## Crystals of space group R3m: volume per atom and elastic constant C44

For 12 crystals of space group R3m, the table gives the volume per atom and elastic constant C44 as obtained from MACE-MPA-0+D3(BJ) calculations carried out with MACE.

| crystal | volume per atom (Å³) | C44 (GPa) |
|---|---|---|
| Mg2PbI6 | 36.058 | 6.2 |
| MgCd4Te2Se3 | 30.826 | 10.1 |
| InSbSe3 | 25.549 | 11.8 |
| In3TlCdAs4Se | 29.078 | 14.0 |
| WSe2 | 20.381 | 19.4 |
| Al6GaSb7 | 28.895 | 22.4 |
| BeSnAs2 | 22.124 | 24.0 |
| Sb3AsTe4Se2 | 28.336 | 27.9 |
| Ga5SbAs2P2 | 22.804 | 31.8 |
| Al2Ga3As4P | 22.302 | 33.0 |
| MgScGaO4 | 11.371 | 69.4 |
| Y2Al2InN5 | 11.614 | 100.3 |

The elastic constant C44 ranges from 6.2 GPa for Mg2PbI6 to 100.3 GPa for Y2Al2InN5. On the whole, the volume per atom is smaller where the elastic constant C44 is higher. The trend does not hold for Sb3AsTe4Se2 and WSe2. With 27.9 GPa, Sb3AsTe4Se2 has the higher elastic constant C44 (against 19.4 GPa for WSe2), but its volume per atom is larger: 28.336 Å³ against 20.381 Å³. One more exception involves Al6GaSb7 and InSbSe3. If we compare the two, the elastic constant C44 of Al6GaSb7 is higher, 22.4 GPa against 11.8 GPa. Its volume per atom, however, is larger: 28.895 Å³ for Al6GaSb7 and 25.549 Å³ for InSbSe3. Averaged over the 3 crystals that contain aluminium, the elastic constant C44 is 51.9 GPa. For the remaining crystals the mean is 23.8 GPa.